We look at 11 crystals that contain germanium. Their mean nearest-neighbour distance and density were calculated with PBE. The code was VASP. Unlike the other columns, the mean atomic mass is not computed. The formula gives it.

```
crystal                    mean nearest-neighbour distance (Å)  mean atomic mass (u)  density (g/cm³)
WGeO4 (P2/c)                                             1.877                  53.4             6.12
SiGeN2 (I-42d)                                           1.915                  32.2             4.33
BaGeO3 (cubic perovskite)                                2.156                  51.6             6.78
Si2Ge3Pb (C222_1)                                        2.485                  80.2             5.32
TaGe (zinc blende)                                       2.538                 126.8             8.36
Ge6TeSe3S2 (Cm)                                          2.568                  72.0             4.63
TiMoGe (R3m)                                             2.586                  72.1             6.73
Ge3Sn3As8 (R-3m)                                         2.605                  83.8             5.46
HfRhGe (P-62m)                                           2.624                 118.0            11.81
YMn6GeSn5 (P-6m2)                                        2.715                  83.4             8.01
Ge4Sn3Te7 (C2/m)                                         3.034                 110.0             6.18
```

The largest mean nearest-neighbour distance in the table belongs to Ge4Sn3Te7. The smallest belongs to WGeO4. As a rule, a larger mean nearest-neighbour distance comes with a higher mean atomic mass. The rule is not strict. Compare YMn6GeSn5 with TaGe. YMn6GeSn5 has the larger mean nearest-neighbour distance: 2.715 Å against 2.538 Å. Its mean atomic mass is lower, though: 83.4 u against 126.8 u. Ge6TeSe3S2 versus Si2Ge3Pb is likewise an exception. Mean nearest-neighbour distance: 2.568 Å for Ge6TeSe3S2, 2.485 Å for Si2Ge3Pb. So Ge6TeSe3S2 has the larger mean nearest-neighbour distance. Mean atomic mass: 72.0 u for Ge6TeSe3S2, 80.2 u for Si2Ge3Pb. So its mean atomic mass is lower. TaGe and Ge6TeSe3S2 have nearly the same mean nearest-neighbour distance: 2.538 Å and 2.568 Å. Their mean atomic mass differs clearly: 126.8 u against 72.0 u.